The table lists the lattice parameter c and minimum optical phonon frequency of 8 crystals of the CdI2 type, all calculated with PET-MAD-S 1.6 in UPET 0.3.1.

| crystal | c (Å) | min. optical phonon at Γ (cm⁻¹) |
|---|---|---|
| WMo2 | 2.75 | 158 |
| Al2Sn | 7.14 | 52 |
| Al2Ge | 6.86 | 56 |
| Cu2Ir | 6.30 | 86 |
| Al2Pb | 7.36 | 19 |
| In2Cu | 6.24 | 62 |
| Ag2O | 4.95 | 119 |
| NbMo2 | 6.21 | 87 |

No crystal in the table exceeds WMo2 in minimum optical phonon frequency (158 cm⁻¹), and none falls below Al2Pb (19 cm⁻¹). The minimum optical phonon frequency and the lattice parameter c broadly run against each other: crystals whose minimum optical phonon frequency is higher mostly have a smaller lattice parameter c.

The tendency fails for Cu2Ir relative to In2Cu: the minimum optical phonon frequency is higher for Cu2Ir (86 cm⁻¹, as against 62 cm⁻¹), whereas the lattice parameter c is larger (6.30 Å, as against 6.24 Å). Down the group the minimum optical phonon frequency falls at each step: Al2Ge 56 cm⁻¹, Al2Sn 52 cm⁻¹, Al2Pb 19 cm⁻¹. The 3 crystals that contain aluminium have a mean minimum optical phonon frequency of 42 cm⁻¹, the remainder one of 102 cm⁻¹.